The following table gives the band gaps of 7 crystals of two elements, as calculated in Quantum ESPRESSO with LDA. Before these calculations, the structures were relaxed with r2SCAN+D3(BJ). The mean atomic mass is taken from the formula of each crystal and was not calculated.

```
crystal    structure  mean atomic mass (u)  band gap (eV)
CuSe            Cmcm                  71.3          0.000
RuS2            Pa-3                  55.1          0.671
ZrBr4           P2/c                  82.2          2.681
SeI             Aea2                 102.9          0.925
ZnSe     zinc blende                  72.2          1.095
ZrI4            P2/c                 119.8          1.723
NbF4          I4/mmm                  33.8          0.000
```

In most cases, a higher mean atomic mass goes together with a larger band gap. One exception: CuSe has a higher mean atomic mass than RuS2 (71.3 u against 55.1 u), while the band gap of CuSe is smaller (0.000 eV against 0.671 eV). Two crystals with nearly equal mean atomic mass are CuSe (71.3 u) and ZnSe (72.2 u). Their band gap still differs clearly: 0.000 eV for CuSe, 1.095 eV for ZnSe.

Band gaps calculated with LDA are usually smaller than measured ones.